Computed values of density of states near the Fermi level, mean nearest-neighbour distance and formation energy for crystals that contain tungsten

For 8 crystals that contain tungsten, the density of states near the Fermi level, mean nearest-neighbour distance and formation energy were computed at the RPBE level with SIESTA. The results are collected in the table. Unlike the other values, the mean atomic mass follows from the chemical formula.

| crystal | structure | DOS within 0.2 eV of the Fermi level (states/eV per atom) | mean atomic mass (u) | mean nearest-neighbour distance (Å) | formation energy (eV/atom) |
|---|---|---|---|---|---|
| ZrWC | Ima2 | 0.493 | 95.7 | 2.43 | 0.08 |
| WMo | Cmmm | 0.537 | 139.9 | 2.76 | 0.00 |
| ZrWGe | Ima2 | 0.600 | 115.9 | 2.71 | -0.13 |
| WMoN2 | Pmm2 | 0.548 | 77.0 | 2.19 | -0.23 |
| IrW | P4/mmm | 0.438 | 188.0 | 2.79 | -0.27 |
| ZrWSi | Ima2 | 0.576 | 101.0 | 2.65 | -0.40 |
| TiWSi | P-62m | 0.918 | 86.6 | 2.58 | -0.46 |
| TaWMo2P4 | Pmm2 | 0.386 | 85.1 | 2.49 | -0.62 |

Of all entries, the mean nearest-neighbour distance is largest for IrW (2.79 Å) and smallest for WMoN2 (2.19 Å). Where the mean nearest-neighbour distance is larger, the mean atomic mass is, as a rule, higher too.

An exception is formed by TiWSi and ZrWC: the mean nearest-neighbour distance of TiWSi (2.58 Å) is larger than that of ZrWC (2.43 Å), yet its mean atomic mass (86.6 u) is lower than that of ZrWC (95.7 u). The series ZrWC 2.43 Å, ZrWSi 2.65 Å, ZrWGe 2.71 Å differs only in one element, taken successively further down its group. The mean nearest-neighbour distance increases at every step.